# Computed formation energy, net spin moment per atom outside the frozen 4f shells and volume per atom for crystals of space group R-3m

With PBE in VASP, the formation energy, net spin moment per atom outside the frozen 4f shells and volume per atom were calculated for 13 crystals of space group R-3m, and the table collects the results.

| crystal | formation energy (eV/atom) | net moment per atom, without frozen 4f (μB) | volume per atom (Å³) |
|---|---|---|---|
| Er3Mg2Cr13 | 0.341 | 0.006 | 15.1 |
| Dy4Cr3Si6 | 0.126 | 0.000 | 22.1 |
| Ho2Cr15Ga2B3 | 0.009 | 0.000 | 12.9 |
| Pr2Ga2Co15 | -0.064 | 1.099 | 13.4 |
| HoMn12C6 | -0.069 | 0.515 | 9.8 |
| Er2Cr15Ga2C3 | -0.072 | 0.000 | 12.6 |
| Tb2Ga2Co15C3 | -0.092 | 0.685 | 11.9 |
| Dy3Mn6NiC2 | -0.105 | 1.041 | 13.9 |
| Pr2Ni17B3 | -0.128 | 0.005 | 12.2 |
| Er2Ni17B3 | -0.184 | 0.018 | 11.8 |
| Tm2Ga2Ni15 | -0.274 | 0.187 | 12.7 |
| Er2Ti2Ni15 | -0.322 | 0.055 | 12.8 |
| Sm2Al6FeP4 | -0.567 | 0.000 | 18.7 |

Of the crystals listed, Er3Mg2Cr13 has the highest formation energy, at 0.341 eV/atom, and Sm2Al6FeP4 the lowest formation energy, at -0.567 eV/atom. No evident pattern links the formation energy to the volume per atom among these crystals. Averaged over the 4 crystals that contain chromium, the formation energy is 0.101 eV/atom, against -0.201 eV/atom for the rest. With PBE, volumes usually come out slightly too large and densities correspondingly slightly too low. Calculations of this kind do not show whether all of these crystals can be made, and some exist only on paper.